This table gives elastic constant C13, bulk modulus and elastic constant C33 for 7 crystals of two elements. The values are not measured. They were calculated with PBE, using VASP. Only the mean atomic mass does not come from the calculations. It is computed from the formula.

```
crystal,C13 (GPa),mean atomic mass (u),bulk modulus (GPa),C33 (GPa)
SiSn (P-6m2),20.20,73.40,55.3,128.85
In3Ni (P4/mmm),30.90,100.79,50.0,74.63
AlAs (wurtzite),31.09,50.95,66.8,140.65
Si7Ge (I-42m),54.14,33.65,85.3,147.56
HfS (WC type),110.22,105.28,153.8,283.85
TaSi (I4_1md),127.38,104.52,168.7,214.27
GeO2 (rutile),149.96,34.88,201.8,495.50
```

As a rule of thumb for this table, the higher the elastic constant C13, the higher the bulk modulus. Not every pair of crystals follows it. Compare In3Ni and SiSn. In3Ni has the higher elastic constant C13, 30.90 GPa against 20.20 GPa. Its bulk modulus, however, is lower: 50.0 GPa against 55.3 GPa.